For 7 crystals of space group P-3m1 that contain silicon, the density, band gap and lattice parameter a were calculated with r2SCAN+rVV10 using VASP, and the results are given below. Mean atomic masses come from the formulas, not from the calculations.

| crystal | mean atomic mass (u) | density (g/cm³) | band gap (eV) | a (Å) |
|---|---|---|---|---|
| SiGeC | 38 | 4.23 | 0.000 | 3.05 |
| CoNi2Si6 | 38 | 5.03 | 0.000 | 3.76 |
| CoNi7Si4 | 49 | 7.65 | 0.000 | 3.86 |
| SiH | 15 | 1.51 | 2.225 | 3.86 |
| SiGe | 50 | 3.93 | 0.373 | 3.90 |
| SiGe3 | 61 | 4.65 | 0.424 | 3.96 |
| SiSn | 73 | 4.57 | 0.000 | 4.17 |

At 4.17 Å, the lattice parameter a of SiSn is the largest in the table. The smallest is that of SiGeC, at 3.05 Å. Where the lattice parameter a is larger, the mean atomic mass is mostly higher too. SiH departs from this pattern relative to SiGeC. Its lattice parameter a is larger, 3.86 Å against 3.05 Å, while its mean atomic mass is lower, 15 u against 38 u. The lattice parameter a hardly differs between SiH (3.86 Å) and SiGe (3.90 Å), while the mean atomic mass does: 15 u against 50 u.